## Poisson's ratio, density and elastic constant C12 across crystals of space group P6_3/mmc that contain oxygen

What we had here were 8 crystals of space group P6_3/mmc that contain oxygen, and for each of them we calculated the Poisson's ratio, density and elastic constant C12 with MACE-MPA-0, using MACE.

| crystal | Poisson's ratio | density (g/cm³) | C12 (GPa) |
|---|---|---|---|
| Cs3CuO | 0.27 | 4.0 | 7.0 |
| AlCuO2 | 0.31 | 4.9 | 86.5 |
| In2Cd2O5 | 0.40 | 6.4 | 119.7 |
| AlInCu2O5 | 0.41 | 5.5 | 122.8 |
| LiYO2 | 0.39 | 3.4 | 50.9 |
| LiTaO2 | 0.26 | 9.3 | 130.0 |
| Zn4AlGaO7 | 0.35 | 5.3 | 135.9 |
| Zn2AlInO5 | 0.35 | 5.5 | 116.0 |

As a tendency rather than a strict rule, the crystals with the higher densities also had the higher elastic constants C12. An exception we marked was In2Cd2O5. Its density of 6.4 g/cm³ was higher than the 5.3 g/cm³ of Zn4AlGaO7, but its elastic constant C12 of 119.7 GPa came out lower than the 135.9 GPa of Zn4AlGaO7.